**Elastic constant C13 and elastic constant C44 of crystals that contain tungsten**

For this exercise I calculated the elastic constant C13 and elastic constant C44 of 9 crystals that contain tungsten with PBE+D3(BJ), running the unnamed code, and collected the results in the table below.

| crystal | structure | C13 (GPa) | C44 (GPa) |
|---|---|---|---|
| WMoO4 | P-6m2 | 9 | 9.91 |
| Nb2W2Se7S | P3m1 | 11 | 13.65 |
| NbWMo2S8 | P-6m2 | 10 | 17.02 |
| WMo3S8 | P-6m2 | 11 | 20.79 |
| WSeS | P-3m1 | 12 | 21.65 |
| WMoSe4 | P-6m2 | 13 | 22.63 |
| W2Mo2TeSe6S | P3m1 | 13 | 22.76 |
| W2TeSe3 | P-3m1 | 14 | 24.34 |
| WTeSe | P-6m2 | 14 | 27.09 |

The 6 crystals that contain selenium have a mean elastic constant C13 of 13 GPa. For the others the mean is 10 GPa. I see a tendency for elastic constant C13 and elastic constant C44 to go up together, with some exceptions. There are exceptions, such as Nb2W2Se7S and NbWMo2S8: Nb2W2Se7S has the higher elastic constant C13 (11 GPa against 10 GPa), yet its elastic constant C44 is lower (13.65 GPa against 17.02 GPa).